## Carbon-doped crystals: gap between filled and empty levels and maximum atomic spin moment

For 8 carbon-doped crystals, gap between filled and empty levels and maximum atomic spin moment were calculated with VASP 6.6.1 at the PBE level, and the results are collected below.

| crystal | crystal structure | defect | gap between filled and empty levels (eV) | max. spin moment of an atom (μB) |
|---|---|---|---|---|
| HfGe5N8 | Pm | C-doped, cell of 28 atoms | 0.66 | 0.392 |
| Si2GeN4 | Cc | C-doped, cell of 28 atoms | 0.87 | 0.342 |
| BaSi6N8 | Imm2 | C-doped, cell of 30 atoms | 0.66 | 0.335 |
| GaAl3N4 | Pm | C-doped, cell of 32 atoms | 0.24 | 0.282 |
| AlN | wurtzite | C-doped, cell of 36 atoms | 0.24 | 0.277 |
| Al2InN3 | Cmc2_1 | C-doped, cell of 36 atoms | 0.00 | 0.263 |
| Al2Ga3InN6 | P3m1 | C-doped, cell of 36 atoms | 0.00 | 0.261 |
| V3Sb3N8 | R3 | C-doped, cell of 28 atoms | 0.17 | 0.245 |

Ranked by maximum atomic spin moment, C-doped HfGe5N8 stands at the top with 0.392 μB and C-doped V3Sb3N8 at the bottom with 0.245 μB. With some exceptions, the crystals whose gap between filled and empty levels is larger also show a larger maximum atomic spin moment.

The trend does not hold for C-doped V3Sb3N8 and C-doped Al2InN3. Although C-doped V3Sb3N8 has the larger gap between filled and empty levels (0.17 eV against 0.00 eV), its maximum atomic spin moment is smaller: 0.245 μB against 0.263 μB. On average, the maximum atomic spin moment comes to 0.271 μB for the 4 crystals that contain aluminium, against 0.329 μB for the rest.